## Crystals that contain cadmium and their maximum zone-centre phonon frequency without LO shift and Poisson's ratio

The following table contains calculated maximum zone-centre phonon frequency without LO shift and Poisson's ratio for 14 crystals that contain cadmium. All calculations used SevenNet-l3i5+D3(BJ) and were run in SevenNet 0.13.0.

```
crystal             max. phonon at Γ, no LO shift (cm⁻¹)  Poisson's ratio
Cs3CdCl5 (I4/mcm)                                  267.2             0.27
CdPb2I6 (P3m1)                                     128.8             0.32
MgCd4O5 (R3m)                                      558.6             0.41
MgCdGe2O6 (R3)                                     677.9             0.31
CdSnO3 (R32)                                       611.0             0.36
HfCd4SiO8 (P2/m)                                   763.7             0.36
AlInCdO4 (R3m)                                     669.2             0.40
CdPdO3 (Cc)                                        601.5             0.41
Cd4SiGeO8 (P2/m)                                   719.7             0.36
CdTe (wurtzite)                                    144.7             0.38
Cd4SiSnO8 (P2/m)                                   746.9             0.36
MgHf2CdO6 (R3)                                     659.9             0.33
MgCd3Te2Se2 (P3m1)                                 252.9             0.38
CdGeCl6 (R3)                                       303.0             0.29
```

For the crystals considered here, knowing the maximum zone-centre phonon frequency without LO shift gives little indication of the Poisson's ratio. MgCdGe2O6 and AlInCdO4 have almost the same maximum zone-centre phonon frequency without LO shift (677.9 cm⁻¹ and 669.2 cm⁻¹) but clearly different values of Poisson's ratio (0.31 and 0.40). A mean Poisson's ratio of 0.32 is found for the 3 crystals that contain germanium, and a mean of 0.36 for all others.